This table collects calculated formation energy and band gap for 12 crystals that contain thallium, obtained with PBE in SIESTA.

\begin{tabular}{lrrr}
\hline
crystal & structure & formation energy (eV/atom) & band gap (eV) \\
\hline
Ti6AlTlN2 & Fm-3m & -0.9431 & 0.00 \\
TlTe & I4/mcm & -0.2673 & 0.00 \\
InTl2AuCl6 & P-3m1 & -1.0324 & 2.14 \\
AlTlAsP & Pmm2 & -0.1653 & 0.00 \\
InTl2CuCl6 & P-3m1 & -1.1378 & 1.12 \\
Al2Tl & CdI2 type & 0.2750 & 0.00 \\
TlCu4S3 & P4/mmm & -0.2589 & 0.00 \\
LiInTl2Cl6 & P-3m1 & -1.4697 & 3.49 \\
MgTlPtSi & P6\_3mc & -0.2898 & 0.00 \\
SrLaTlWO6 & F-43m & -2.4767 & 2.19 \\
TlAuO2 & P6\_3/mmc & -0.3794 & 0.00 \\
Tl5AgSe3 & P-62m & -0.2508 & 0.00 \\
\hline
\end{tabular}

- Most crystals with a higher formation energy show a smaller band gap, although the pattern is not strict.
- InTl2AuCl6 has a higher formation energy than InTl2CuCl6 (-1.0324 eV/atom against -1.1378 eV/atom), yet its band gap is larger: 2.14 eV against 1.12 eV.
- The highest formation energy in the table belongs to Al2Tl (0.2750 eV/atom), the lowest to SrLaTlWO6 (-2.4767 eV/atom).
- The 3 crystals that contain indium have a mean formation energy of -1.2133 eV/atom, the others a mean of -0.5285 eV/atom.